# Band gaps for a set of crystals that contain gold

The table below lists the band gaps of 6 crystals that contain gold, calculated with DD-r2SCANH in VASP. Prior to these calculations, the geometries were relaxed using another method, r2SCAN. The mean atomic mass in the table is not a result of the calculations but follows directly from the formula.

| crystal | structure | mean atomic mass (u) | band gap (eV) |
|---|---|---|---|
| AlAuS2 | R-3m | 72 | 2.73 |
| Y2ScAu3O6 | C2/m | 76 | 3.97 |
| TiAlAu | half-Heusler | 91 | 1.00 |
| InAuS2 | R-3m | 94 | 2.03 |
| ZrAlAu | half-Heusler | 105 | 0.89 |
| HfAlAu | half-Heusler | 134 | 0.99 |

The smallest band gap is obtained for ZrAlAu (0.89 eV) and the largest band gap for Y2ScAu3O6 (3.97 eV). Where a crystal has a larger band gap than another, its mean atomic mass is in most cases lower. An exception is found for Y2ScAu3O6 and AlAuS2: Y2ScAu3O6 has the larger band gap of the two (3.97 eV against 2.73 eV), yet its mean atomic mass is higher (76 u against 72 u). TiAlAu and HfAlAu have almost the same band gap (1.00 eV and 0.99 eV), but clearly differ in mean atomic mass (91 u and 134 u).